For 12 crystals that contain oxygen, the band gaps were computed with r2SCANh using VASP, and the results are collected in the following table. All structures were relaxed beforehand with PBEsol, and these geometries were kept for the present calculations. Unlike the other columns, the mean atomic mass is obtained directly from the composition.

| crystal | structure | mean atomic mass (u) | band gap (eV) |
|---|---|---|---|
| HfTiO4 | P2/c | 48.39 | 4.18 |
| TiO2 | I4_1/amd | 26.62 | 3.34 |
| TiO2 | Fd-3m | 26.62 | 4.66 |
| ZnO | zinc blende | 40.69 | 2.03 |
| SnO2 | P3_221 | 50.24 | 3.10 |
| TiO2 | Pbcn | 26.62 | 3.92 |
| ScTaO4 | P2/c | 48.32 | 5.53 |
| KLaHfTiO6 | Pmm2 | 50.04 | 3.54 |
| TiO2 | P3_221 | 26.62 | 4.74 |
| TiO2 | P3_121 | 26.62 | 4.74 |
| LuNbO4 | C2/c | 55.31 | 4.87 |
| La2O3 | P-3m1 | 65.16 | 5.11 |

The smallest band gap was calculated for ZnO, 2.03 eV, whereas ScTaO4 reaches the largest band gap in the set, 5.53 eV. Within this set, the mean atomic mass cannot be inferred from the band gap in any clear way.